**Data brief on crystals that contain selenium: densities of states near the Fermi level**

I ran PW91 calculations in FLEUR MaX-R8.1 on 16 crystals that contain selenium, and the table below collects their densities of states near the Fermi level. The crystal structures were relaxed beforehand with PBEsol. The mean atomic mass is not a calculated result. It follows directly from the formula.

```
crystal	DOS within 0.2 eV of the Fermi level (states/eV per atom)	mean atomic mass (u)
NiAgSe2S2 (P2/m)	0.530	64.77
Cd2TeSe (P4/mmm)	0.307	107.85
Mn2TeSe (P-4m2)	0.513	79.11
NiCuSe2S2 (P2/m)	0.548	57.38
ZrSnSe4 (P-4m2)	0.199	87.64
V3Se4 (C2/m)	0.485	66.96
Hg2TeSe (P4/mmm)	0.531	151.94
Mg4CuSe5 (I4/mmm)	0.318	55.56
PtGe3Te2Se2 (C2/m)	0.434	103.26
Zn2TeSe (R-3m)	0.309	84.33
Zn4Te3Se (Pm-3m)	0.468	90.41
Fe2SeO (R-3m)	0.851	51.66
Nd2Se3 (P-3m1)	5.806	105.08
Ni2SeO (R-3m)	0.740	53.09
ErTlSe2 (R-3m)	3.901	132.40
Hg2TeSe (R-3m)	0.572	151.94
```

For density of states near the Fermi level, the range runs from 0.199 states/eV per atom for ZrSnSe4 up to 5.806 states/eV per atom for Nd2Se3. Sorting by density of states near the Fermi level does not bring the mean atomic mass into any recognisable order. I note that NiAgSe2S2 and Hg2TeSe (P4/mmm) are close in density of states near the Fermi level, 0.530 states/eV per atom versus 0.531 states/eV per atom, yet far apart in mean atomic mass, 64.77 u versus 151.94 u.